This table gives formation energy and maximum atomic spin moment for 9 crystals that contain chromium. Calculations done in VASP at the PBE level.

```
crystal      structure  formation energy (eV/atom)  max. spin moment of an atom (μB)
CrAuO2            R-3m                       -1.29                              2.83
CrPt2Si3        Pmc2_1                       -0.55                              0.27
Sc5Cr2C7          Cmmm                       -0.43                              0.00
Cr2Co21B6        Fm-3m                       -0.17                              1.68
Cr2CN           P4/mmm                       -0.13                              2.06
CrNi4             I4/m                       -0.01                              0.22
TiCrSn            Pnma                        0.00                              0.15
CrSi2         fluorite                        0.18                              2.44
Ba2CaCr10Cd       Immm                        0.65                              3.01
```

Checked formation energy against maximum atomic spin moment. No clear relation in this set. Ba2CaCr10Cd has the largest maximum atomic spin moment in the table, 3.01 μB. Sc5Cr2C7 has the smallest, 0.00 μB.